# Films that contain silicon, surface energy and mean nearest-neighbour distance

Below are surface energy and mean nearest-neighbour distance for 9 films that contain silicon. The values were computed with PET-OMat-S, using UPET.

| crystal | crystal structure | film | surface energy (J/m²) | mean nearest-neighbour distance (Å) |
|---|---|---|---|---|
| Si3GeC2(100) | C2 | 5.1 Å | 0.97 | 1.954 |
| Si7C(11-20) | R3m | 7.3 Å | 1.06 | 2.168 |
| PtSi(010) | Pnma | 7.2 Å | 1.39 | 2.395 |
| Co2SiGe(100) | P2_1 | 17.9 Å | 1.39 | 2.332 |
| TiIrSi2(010) | Pmc2_1 | 9.3 Å | 1.45 | 2.405 |
| TiSi2(001) | Fddd | 10.6 Å | 1.71 | 2.519 |
| MgSiN2(100) | Pna2_1 | 10.6 Å | 1.86 | 1.789 |
| CoIrSi2(100) | P2_1 | 13.7 Å | 1.95 | 2.325 |
| TaSi2C3(11-20) | P3m1 | 9.5 Å | 2.05 | 1.890 |

Mean nearest-neighbour distance: maximum 2.519 Å (TiSi2(001)), minimum 1.789 Å (MgSiN2(100)). Sorting by mean nearest-neighbour distance gives no clear pattern in surface energy. Co2SiGe(100) and CoIrSi2(100) have nearly the same mean nearest-neighbour distance (2.332 Å and 2.325 Å) but clearly different surface energies (1.39 J/m² and 1.95 J/m²).